### Results for crystals of three elements: effective electron mass, effective hole mass and minimum direct gap

For 10 crystals of three elements we compute the effective electron mass, effective hole mass and minimum direct gap with revPBE in GPAW. The table gives the values. We take the crystal structures as relaxed with PBE and do not relax them again. The column for the mean atomic mass follows from each formula and needs no calculation.

| crystal | structure | electron mass (mₑ) | mean atomic mass (u) | hole mass (mₑ) | minimum direct gap (eV) |
|---|---|---|---|---|---|
| HfTiS4 | P-4m2 | 0.15 | 59.10 | 0.30 | 0.396 |
| CdBi2S4 | I-42d | 0.23 | 94.09 | 0.70 | 1.389 |
| BiSbSe3 | Cc | 0.25 | 113.53 | 0.69 | 1.050 |
| Zr3HfS8 | I-42m | 0.28 | 59.05 | 0.48 | 1.106 |
| CaLiAs | P-62m | 0.30 | 40.65 | 0.28 | 1.318 |
| LiMgP | Pnma | 0.31 | 20.74 | 0.34 | 1.183 |
| Mg2SO4 | P2/c | 0.47 | 20.67 | 0.59 | 1.822 |
| MgSiO3 | Ibam | 0.50 | 20.08 | 2.29 | 4.896 |
| CaY2Se4 | spinel | 0.52 | 76.25 | 0.73 | 2.245 |
| Zr3Si3N8 | R3 | 0.97 | 33.57 | 1.99 | 2.471 |

- The largest value of the effective electron mass belongs to Zr3Si3N8 (0.97 mₑ) and the smallest to HfTiS4 (0.15 mₑ).
- Crystals with a larger minimum direct gap mostly have a larger effective electron mass as well.
- A comparison of CdBi2S4 and Zr3HfS8 runs against this tendency. CdBi2S4 has the larger minimum direct gap of the two (1.389 eV against 1.106 eV), while its effective electron mass (0.23 mₑ) is smaller than that of Zr3HfS8 (0.28 mₑ).